## Calculated elastic constant C11 and lattice parameter a for crystals with the rock-salt structure

For 15 crystals with the rock-salt structure, the table gives the elastic constant C11 and lattice parameter a as calculated with PW91 in SIESTA.

```
crystal	C11 (GPa)	a (Å)
NbC	659.9	4.492
HfN	582.9	4.547
TiN	580.1	4.257
ZrN	528.5	4.606
ZrAs	295.8	5.487
ZrSi	271.0	5.407
MgO	262.9	4.278
YS	235.2	5.533
CdO	205.8	4.771
LaP	162.7	6.066
SnO	157.6	5.141
MgSe	119.0	5.539
MgTe	90.6	6.008
KF	62.8	5.404
RbF	62.3	5.715
```

On the whole, the lattice parameter a is smaller where the elastic constant C11 is higher. Compare ZrAs and CdO: the elastic constant C11 of ZrAs is higher (295.8 GPa against 205.8 GPa), but its lattice parameter a is larger (5.487 Å against 4.771 Å).